Crystals of space group Cmcm that contain tin: mean nearest-neighbour distance and band gap

For 9 crystals of space group Cmcm that contain tin, the mean nearest-neighbour distance and band gap were calculated with PBEsol in SIESTA 5.4.2 and are given in the table.

```
crystal     mean nearest-neighbour distance (Å)  band gap (eV)
Al2SnO5                                   1.904           2.94
Sc2SnO5                                   2.037           3.21
MgSn2O5                                   2.048           1.60
CdSn2O5                                   2.081           0.23
Na2SnO3                                   2.090           1.81
NiCu2Sn                                   2.543           0.00
Cu2AuSn                                   2.689           0.00
CuAgAu2Sn2                                2.709           0.00
Sn                                        2.835           0.00
```

The 5 crystals that contain oxygen have a mean band gap of 1.96 eV, the others one of 0.00 eV. Crystals with a larger band gap tend to have a smaller mean nearest-neighbour distance. This does not hold for Sc2SnO5 and Al2SnO5. The band gap of Sc2SnO5 is larger, 3.21 eV against 2.94 eV, while its mean nearest-neighbour distance is larger, 2.037 Å against 1.904 Å.